Calculations with r2SCAN in the unnamed plane-wave code provide the electron affinity, band gap and ionisation energy of the 6 films that contain gallium compiled below. Structural relaxation preceded the calculations and was carried out with PBEsol.

| crystal | crystal structure | film | electron affinity (eV) | band gap (eV) | ionisation energy (eV) |
|---|---|---|---|---|---|
| Ga5InP6(010) | Cm | 5.8 Å | 5.1 | 0.6 | 5.65 |
| AlGa2BAs4(11-20) | P3m1 | 5.8 Å | 4.9 | 0.4 | 5.29 |
| Ga3AlAs4(11-20) | R3m | 10.0 Å | 4.3 | 1.0 | 5.27 |
| GaAlAs2(11-20) | R3m | 18.0 Å | 4.2 | 1.2 | 5.38 |
| GaCuSe2(110) | I-42d | 17.7 Å | 4.1 | 1.1 | 5.20 |
| ZnGa2S4(101) | I-42m | 4.6 Å | 4.1 | 2.5 | 6.59 |

The band gap of ZnGa2S4(101), 2.5 eV, is the largest band gap in the set. At the other end lies AlGa2BAs4(11-20), with 0.4 eV. In most cases, the electron affinity is smaller where the band gap is larger. Comparing Ga5InP6(010) with AlGa2BAs4(11-20) gives a counterexample. The band gap of Ga5InP6(010) (0.6 eV) exceeds that of AlGa2BAs4(11-20) (0.4 eV), while the electron affinity of Ga5InP6(010) (5.1 eV) is larger than that of AlGa2BAs4(11-20) (4.9 eV).